**Crystals that contain fluorine compared by formation energy and band gap**

The table lists formation energy and band gap for 17 crystals that contain fluorine. All values were calculated with PBE+D3(BJ) in SIESTA.

```
crystal            formation energy (eV/atom)  band gap (eV)
BaAuTeF (P4/nmm)                        -1.98           0.92
KAgSnF6 (F-43m)                         -2.26           1.53
BaAgTeF (P4/nmm)                        -2.09           1.77
Cs2InAgF6 (Fm-3m)                       -2.55           2.00
LaAgF4 (P-6m2)                          -3.21           2.70
BaLiTeF (P4/nmm)                        -2.49           2.89
Cs2CdCl3F (I4mm)                        -2.11           3.42
K4I3F (Pm-3m)                           -1.99           3.88
LiGaF4 (R-3m)                           -2.82           4.27
KLaF4 (P-6m2)                           -3.84           4.42
Li2SnF6 (P-31m)                         -2.97           4.62
CaPbF4 (R-3m)                           -3.26           4.68
LiLaF4 (P-6m2)                          -3.78           5.03
BaCaF4 (R-3m)                           -4.05           6.44
Ca2MgF6 (Immm)                          -3.89           6.65
SrCaF4 (R-3m)                           -4.12           6.87
NaBF4 (Cmcm)                            -3.08           8.07
```

Sorting by formation energy roughly reverses the order by band gap. The crystals with a higher formation energy mostly show a smaller band gap. The trend fails for K4I3F and Cs2InAgF6. By formation energy, K4I3F is ahead: -1.99 eV/atom against -2.55 eV/atom. By band gap, the result is larger for K4I3F: 3.88 eV against 2.00 eV. By formation energy, BaAuTeF and K4I3F are almost equal, at -1.98 eV/atom and -1.99 eV/atom. By band gap, they are not, at 0.92 eV and 3.88 eV. Band gaps from PBE+D3(BJ) are typically too small compared with measurement.